The following table contains calculated values of the band gaps for 9 crystals of three elements. The calculations were carried out in the unnamed code with HSEsol. Relaxation of the crystal structures had been carried out with PBEsol in advance. The mean atomic mass is determined by the formula alone and does not come from the calculations.

| crystal | structure | band gap (eV) | mean atomic mass (u) |
|---|---|---|---|
| MgZn3O4 | R3m | 2.707 | 35.56 |
| SrTiO3 | cubic perovskite | 3.302 | 36.70 |
| PbTiO3 | P4mm | 2.837 | 60.61 |
| ZrHf3O8 | Pmm2 | 6.065 | 62.89 |
| Zn2Sn3S5 | I4/mmm | 0.000 | 64.72 |
| Ga3AlAs4 | R3m | 1.498 | 66.98 |
| Nb2AsP | Pc | 0.000 | 72.93 |
| Hf2NbN3 | I4/mmm | 0.000 | 81.98 |
| AlGa3Sb4 | R3m | 0.884 | 90.40 |

A larger band gap tends to go with a lower mean atomic mass in this table. ZrHf3O8 and MgZn3O4 run against this tendency. Although ZrHf3O8 has the larger band gap (6.065 eV, compared with 2.707 eV for MgZn3O4), its mean atomic mass of 62.89 u is higher than the 35.56 u of MgZn3O4. For the 4 crystals that contain oxygen, the mean band gap is 3.728 eV. For the remaining crystals it is 0.476 eV.